### Table of maximum shift of a host atom, outward shift of the neighbours and defect formation energy for point defects in crystals that contain silicon

This table collects the calculated maximum shift of a host atom, outward shift of the neighbours and defect formation energy of 15 point defects in crystals that contain silicon. All values come from SevenNet-0 calculations carried out in SevenNet 0.13.0.

```
crystal,crystal structure,defect,max. shift of a host atom (Å),mean outward shift of neighbours (Å),defect formation energy (eV)
SiGe7,P-42m,"Si vacancy, −1.5% biaxial strain in the (001) plane, cell of 31 atoms",0.317,-0.32,0.9
Si5Ge7,C2,"Si vacancy (next to 4 Ge), cell of 35 atoms",0.318,-0.27,1.3
HfCo2Si2,I4/mmm,"Co vacancy, −1.5% biaxial strain in the (001) plane, cell of 24 atoms",0.241,-0.24,1.0
Si14GeSn,P-42m,"Si vacancy (site 5 of 5), cell of 31 atoms",0.194,-0.19,2.3
CaLi4MgSi2,R3m,"Mg vacancy, cell of 31 atoms",1.367,-0.11,0.3
Si5GeC6,P3m1,"C vacancy (site 1 of 6), cell of 47 atoms",0.167,-0.01,1.1
Ti4Si5Ge3,C2,"Ti vacancy (site 2 of 3), cell of 35 atoms",0.157,0.01,2.6
MoSiC2,P6_3mc,"Mo vacancy, cell of 31 atoms",0.092,0.03,3.9
BaLaAl2Si2,P6/mmm,"Ba-on-La antisite, cell of 36 atoms",0.148,0.11,1.2
Y2SiGeO7,Cm,"Ge-on-Si antisite, cell of 55 atoms",0.301,0.11,3.4
PdPtSi,I-4m2,"Pt-on-Si antisite, +3% biaxial strain in the (001) plane, cell of 24 atoms",0.134,0.13,3.0
Si5GeN8,Pm,"Si vacancy (site 3 of 5), cell of 27 atoms",0.350,0.18,10.9
SiPbO3,cubic perovskite,"O vacancy, cell of 39 atoms",0.203,0.20,4.1
Sr2Ni2SiGe,Pmm2,"Ge vacancy, cell of 23 atoms",0.266,0.26,2.0
Si4GeSn2C5,Cm,"Si vacancy (site 4 of 4), cell of 23 atoms",0.975,0.53,4.6
```

In this table the defect formation energy and the maximum shift of a host atom show no clear relation. Of the crystals listed, the Mg vacancy in CaLi4MgSi2 has the largest maximum shift of a host atom (1.367 Å) and the Mo vacancy in MoSiC2 the smallest maximum shift of a host atom (0.092 Å).